# Results for silicon-doped crystals: substitution energy and density of states near the Fermi level

The table below gives the substitution energy and density of states near the Fermi level of 9 silicon-doped crystals, as calculated with r2SCAN in GPAW.

```
crystal,crystal structure,defect,substitution energy (eV),DOS within 0.4 eV of the Fermi level (states/eV per atom)
TiAl,WC type,"Si-doped, cell of 36 atoms",-0.4,0.97
SrPd2Ge2,I4/mmm,"Si-doped, cell of 25 atoms",-0.1,0.51
YTi2Ga4,I4/mmm,"Si-doped, cell of 28 atoms",-0.1,0.71
YAl3,P6_3/mmc,"Si-doped, cell of 24 atoms",0.0,0.26
Al4NiCu,P3m1,"Si-doped, cell of 24 atoms",0.3,0.34
Y2H2C,P-3m1,"Si-doped, cell of 30 atoms",1.0,0.18
In2Au,antifluorite,"Si-doped, cell of 24 atoms",1.2,0.31
Ga2InBi2Sb,P3m1,"Si-doped, cell of 24 atoms",1.2,0.14
Hf3TiC4,Pm-3m,"Si-doped, cell of 32 atoms",3.0,0.14
```

For the 3 crystals that contain titanium, the mean density of states near the Fermi level is 0.61 states/eV per atom. For the remaining ones, it is 0.29 states/eV per atom. The density of states near the Fermi level and the substitution energy broadly run in opposite directions: the crystals with a higher density of states near the Fermi level mostly have a lower substitution energy. This does not hold for Si-doped In2Au and Si-doped Y2H2C. The density of states near the Fermi level of Si-doped In2Au is higher (0.31 states/eV per atom against 0.18 states/eV per atom), but its substitution energy is higher, at 1.2 eV against 1.0 eV.